Crystals that contain sulfur: density, formation energy, mean nearest-neighbour distance and band gap

The density, formation energy, mean nearest-neighbour distance and band gap of 7 crystals that contain sulfur follow. They were calculated with SIESTA 5.4.2, using PBEsol.

```
crystal	density (g/cm³)	formation energy (eV/atom)	mean nearest-neighbour distance (Å)	band gap (eV)
Mg5Se2S3 (R3m)	2.55	-1.379	2.4941	2.633
CsCrS2 (R-3m)	4.72	-1.105	2.6559	0.716
SrCaPb2S6 (I-42m)	4.51	-0.949	2.5853	0.000
Zn5SeS4 (I-4m2)	4.39	-0.769	2.3494	1.985
ZnInCdCuS4 (I-4)	4.66	-0.629	2.3548	0.674
SnPb4TeS4 (Cm)	7.35	-0.561	2.9355	0.250
CoS (NiAs type)	6.36	-0.516	2.2833	0.000
```

The highest formation energy belongs to CoS, at -0.516 eV/atom. The lowest formation energy belongs to Mg5Se2S3, at -1.379 eV/atom. There is a positive tendency. Where the density is higher, the formation energy is mostly higher too. Not every pair fits. For CsCrS2 the density is 4.72 g/cm³ and the formation energy is -1.105 eV/atom. For Zn5SeS4 they are 4.39 g/cm³ and -0.769 eV/atom. The formation energy of CsCrS2 is lower, although its density is higher. The density is almost equal for CsCrS2 (4.72 g/cm³) and ZnInCdCuS4 (4.66 g/cm³). The formation energy is not: -1.105 eV/atom against -0.629 eV/atom.